### Density, volume per atom and formation energy, computed for crystals that contain boron

For 8 crystals that contain boron, this entry gives density, volume per atom and formation energy as obtained from PBE+D3(BJ) calculations in VASP 6.6.1.

```
crystal,structure,density (g/cm³),volume per atom (Å³),formation energy (eV/atom)
NaBH8O7,P-1,1.80,8.349,-1.281
ScB2N3,P-6m2,2.67,11.256,-0.335
GaB3As2N2,Cm,4.50,12.924,-0.176
InB3P2N2,Cm,3.81,12.923,-0.131
Al2B4SbN5,Amm2,3.03,13.203,-0.123
GaB3SbN3,Cm,4.47,12.340,-0.106
AlBAs2,P-3m1,4.47,17.441,0.196
AlB5As6,Amm2,3.96,18.555,0.508
```

Crystals with a larger volume per atom tend to have a higher formation energy as well. GaB3As2N2 runs against this tendency: its volume per atom of 12.924 Å³ is larger than that of GaB3SbN3 (12.340 Å³), yet its formation energy, −0.176 eV/atom, is lower than the −0.106 eV/atom of GaB3SbN3. In this set the volume per atom is largest for AlB5As6 (18.555 Å³) and smallest for NaBH8O7 (8.349 Å³).